Maximum shift of a host atom and gap between filled and empty levels of point defects in crystals that contain silicon

Here, 10 point defects in crystals that contain silicon are listed with their maximum shift of a host atom and gap between filled and empty levels. Each value was computed with PBEsol in the unnamed code.

```json
[
  {"crystal": "Y2SiGeO7", "crystal structure": "Cm", "defect": "Ge-on-Si antisite, cell of 55 atoms", "max. shift of a host atom (Å)": 0.4, "gap between filled and empty levels (eV)": 4.357},
  {"crystal": "SiGe3O8", "crystal structure": "C2", "defect": "Si-on-Ge antisite (site 1 of 2), cell of 24 atoms", "max. shift of a host atom (Å)": 0.1, "gap between filled and empty levels (eV)": 4.006},
  {"crystal": "Si3GeO8", "crystal structure": "Immm", "defect": "Ge-on-Si antisite (site 2 of 2), cell of 48 atoms", "max. shift of a host atom (Å)": 0.1, "gap between filled and empty levels (eV)": 3.784},
  {"crystal": "Si2Ge", "crystal structure": "Cm", "defect": "Ge-on-Si antisite (site 3 of 5), cell of 36 atoms", "max. shift of a host atom (Å)": 0.0, "gap between filled and empty levels (eV)": 0.425},
  {"crystal": "Si2Ge3Sn", "crystal structure": "I-4m2", "defect": "Sn-on-Si antisite, +1% biaxial strain in the (001) plane, cell of 54 atoms", "max. shift of a host atom (Å)": 0.2, "gap between filled and empty levels (eV)": 0.086},
  {"crystal": "Ag2HgSiTe2Se2", "crystal structure": "C2", "defect": "Cu interstitial, cell of 33 atoms", "max. shift of a host atom (Å)": 0.9, "gap between filled and empty levels (eV)": 0.000},
  {"crystal": "Co2SiGe", "crystal structure": "P2_1", "defect": "N interstitial, cell of 33 atoms", "max. shift of a host atom (Å)": 0.3, "gap between filled and empty levels (eV)": 0.000},
  {"crystal": "K6Si2O7", "crystal structure": "P2_1/c", "defect": "H interstitial, cell of 31 atoms", "max. shift of a host atom (Å)": 0.2, "gap between filled and empty levels (eV)": 0.000},
  {"crystal": "SiC", "crystal structure": "P6_3mc", "defect": "Co interstitial, cell of 73 atoms", "max. shift of a host atom (Å)": 0.1, "gap between filled and empty levels (eV)": 0.000},
  {"crystal": "TiSiC2", "crystal structure": "R3m", "defect": "Cu interstitial, −1% biaxial strain in the (0001) plane, cell of 65 atoms", "max. shift of a host atom (Å)": 0.1, "gap between filled and empty levels (eV)": 0.000}
]
```

There is no obvious pattern linking the maximum shift of a host atom to the gap between filled and empty levels in these data. The 4 crystals that contain oxygen have a mean gap between filled and empty levels of 3.037 eV. The other crystals have a mean gap between filled and empty levels of 0.085 eV.